Calculated densities of states near the Fermi level are given here for 9 crystals that contain nickel. The method is LAK, and the program is VASP. The crystal structures had been relaxed beforehand with r2SCAN. No calculation enters the mean atomic mass. It is fixed by the composition.

```
crystal,structure,mean atomic mass (u),DOS within 0.2 eV of the Fermi level (states/eV per atom)
Zr2HfNiSi4,Pm,66,0.5
CoNiGe4,R-3m,68,0.2
Co6NiIr,P-6m2,76,0.7
NiAgPt2Si4,Pm,84,0.3
TaNi6W,P-6m2,90,0.6
Ni3Ag3Sn2,P4mm,92,0.5
CoNiPt2Ge4,Pm,100,0.3
In4NiPd,P4/mmm,104,0.4
NiHg2,P4/mmm,153,0.5
```

The density of states near the Fermi level is highest for Co6NiIr (0.7 states/eV per atom). It is lowest for CoNiGe4 (0.2 states/eV per atom). In this table the mean atomic mass and the density of states near the Fermi level show no clear relation.